Elastic constant C11, formation energy, bulk modulus and shear modulus across crystals that contain carbon

The elastic constant C11, formation energy, bulk modulus and shear modulus below were calculated for 13 crystals that contain carbon with r2SCAN+D3(BJ), using the unnamed plane-wave code.

```
crystal        structure  C11 (GPa)  formation energy (eV/atom)  bulk modulus (GPa)  shear modulus (GPa)
Se2C              rutile       6.29                       0.680                 5.3                    2
CS2               rutile       5.98                       0.206                 5.4                    2
TeCO                 R3m       9.59                      -0.145                 6.3                    4
SeCO                 R3m      10.51                      -0.375                 6.8                    4
CSO                  R3m      10.97                      -0.602                 6.9                    4
CO2               rutile      10.70                      -1.399                 9.3                    5
CuH12C4Br2N20       P4nc      28.24                      -0.036                17.5                    5
CuH12C4N20Cl2       P4nc      34.95                      -0.059                21.7                   11
CuH12C4N20F2        P4nc      65.93                      -0.136                28.7                   17
TiNbAsC           P4/mmm     359.53                      -0.345               194.3                  115
TiNbPC            P4/mmm     404.95                      -0.685               212.6                  138
TiNbCN            P4/mmm     572.81                      -1.301               309.1                  214
TaNbC2            P4/mmm     642.19                      -0.734               333.3                  246
```

Mean shear modulus: 178 GPa for the 4 crystals that contain niobium, 6 GPa for the others. Crystals with a higher shear modulus mostly have a higher bulk modulus as well.